### Net spin moment per atom and degree of spin polarisation near the Fermi level results for crystals that contain cobalt

For 16 crystals that contain cobalt, the net spin moment per atom and degree of spin polarisation near the Fermi level were calculated at the LAK level in VASP. The results are tabulated below. Structural relaxation had been done separately, with PBE. The mean atomic mass was not a result of the calculations. It followed from the chemical formula.

| crystal | net moment per atom (μB) | degree of spin polarisation (%) | mean atomic mass (u) |
|---|---|---|---|
| TiAl2Co2 (I4/mmm) | 0.695 | 39.45 | 44 |
| Co4Si3Ge (Pm) | 0.282 | 4.39 | 49 |
| AlCo2Ni (P-6m2) | 1.050 | 53.34 | 51 |
| Al2Co2Ag (I4/mmm) | 0.595 | 49.87 | 56 |
| FeCo7 (Cmm2) | 1.905 | 71.63 | 59 |
| CoCu (WC type) | 0.902 | 37.57 | 61 |
| Co5Pd (P-6m2) | 1.577 | 67.95 | 67 |
| ZrCo6Mo (Pmm2) | 0.949 | 37.27 | 68 |
| Al2Co2Pt (I4/mmm) | 0.606 | 27.30 | 73 |
| GdCo5 (P6/mmm) | 2.548 | 69.34 | 75 |
| Co2PdRuGe2 (P-6m2) | 0.658 | 63.25 | 78 |
| CoCu6Pt (P-6m2) | 0.216 | 31.52 | 79 |
| LaMnCo (Imma) | 1.175 | 15.44 | 84 |
| Co3Ir (Pmm2) | 1.626 | 51.36 | 92 |
| Hf2CoPt3Si4 (P-4m2) | 0.062 | 20.33 | 111 |
| CoPt (R-3m) | 1.137 | 59.35 | 127 |

The upper end of the net spin moment per atom range was 2.548 μB, for GdCo5. The lower end was 0.062 μB, for Hf2CoPt3Si4. Crystals with a larger net spin moment per atom generally had a higher degree of spin polarisation near the Fermi level as well. Against the tendency, LaMnCo shows a larger net spin moment per atom than Al2Co2Ag (1.175 μB vs. 0.595 μB), while its degree of spin polarisation near the Fermi level is lower (15.44 % vs. 49.87 %). Averaged over the 4 crystals that contain platinum, the net spin moment per atom was 0.505 μB. For the rest it was 1.163 μB.